For 15 crystals of three elements, I ran MACE-MPA-0 calculations in MACE 0.3.16 and collected the shear modulus, transverse speed of sound and elastic constant C13 in the table below.

| crystal | structure | shear modulus (GPa) | transverse speed of sound (km/s) | C13 (GPa) |
|---|---|---|---|---|
| Fe2Co2N | P4/mmm | 95.95 | 3.531 | 159.1 |
| Nb2FePt3 | R-3m | 106.91 | 2.734 | 131.2 |
| HfGeO4 | P-42_1m | 99.79 | 3.567 | 129.7 |
| MnFe2Ni | P4/mmm | 93.52 | 3.340 | 115.4 |
| Ta2Al3Co | R-3m | 102.92 | 3.313 | 109.9 |
| ZnSiO3 | R3c | 125.80 | 4.835 | 106.8 |
| Ta2MoSi6 | I4/mmm | 140.50 | 4.144 | 104.7 |
| Cr3FeO6 | R3 | 78.85 | 3.989 | 85.4 |
| VCrAs2 | P-3m1 | 58.04 | 2.961 | 83.7 |
| AlInO3 | R-3c | 49.84 | 2.847 | 80.2 |
| Zr2InB | P6_3/mmc | 44.64 | 2.595 | 70.4 |
| Al4NiPt | I422 | 52.51 | 2.825 | 69.0 |
| Ge5Sn2Pb3 | I-4m2 | 13.69 | 1.438 | 29.2 |
| Mg6Sb3As | R-3m | 17.48 | 2.257 | 26.8 |
| CaMg9Fe2 | P6/mmm | 20.13 | 2.908 | 24.1 |

The elastic constant C13 ranges from 24.1 GPa for CaMg9Fe2 up to 159.1 GPa for Fe2Co2N. There is a tendency for the shear modulus to be higher where the elastic constant C13 is higher. The trend breaks for Fe2Co2N and Ta2MoSi6. Although Fe2Co2N has the higher elastic constant C13 of the two (159.1 GPa and 104.7 GPa), its shear modulus is lower, at 95.95 GPa against 140.50 GPa.